### Elastic constant C12, volume per atom and elastic constant C13 of crystals of four elements

The calculations cover 18 crystals of four elements. They were run with PBEsol in the unnamed plane-wave code. The table collects the resulting elastic constant C12, volume per atom and elastic constant C13.

```
crystal      structure  C12 (GPa)  volume per atom (Å³)  C13 (GPa)
Ta3VCN3           P3m1     206.48                10.266      144.1
Al3NiAgIr         P4mm     102.95                13.695      134.8
TaNbAg2O6           R3     147.16                11.980      133.3
HfTi2MoN4         P4mm     270.29                10.033      128.4
Ti3NbCN3          P4mm     242.08                 9.773      116.0
ZrNbV2N4        P4/mmm     249.29                 9.984      108.7
CuAuPd2Sn         P3m1     127.81                17.488       93.8
Sc3Al3Ga2Ir      P-62m      54.28                17.275       75.4
ZrTiCo2Bi2       P-4m2     111.69                18.471       75.1
BaPdSiGe2         I4mm      55.09                20.434       60.7
Y3Sc2InAs6        P3m1      46.73                22.261       59.4
ScFeBi2O6           R3     123.64                12.923       58.0
ZrHfAsC         P4/mmm     147.72                16.125       50.3
LiAl3As2Se2      P-4m2      19.85                22.817       36.6
NaZn2AlTe4       I-42m      32.07                30.679       33.5
CaInAsSe           R3m      31.92                31.309       29.0
K2ZrSb2S6          P-3      22.98                26.486       16.4
Rb2IBrO6           R3m      13.62                17.995       12.4
```

- The volume per atom is largest for CaInAsSe (31.309 Å³). It is smallest for Ti3NbCN3 (9.773 Å³).
- A larger volume per atom usually means a lower elastic constant C12 in this table. The link is a tendency, not an exact one.
- An exception appears with NaZn2AlTe4 and Rb2IBrO6. Of the two, NaZn2AlTe4 has the larger volume per atom: 30.679 Å³ versus 17.995 Å³. Its elastic constant C12, however, is higher: 32.07 GPa versus 13.62 GPa.
- Split the table into two groups. The 4 crystals that contain nitrogen average 10.014 Å³ in volume per atom. The rest average 19.996 Å³.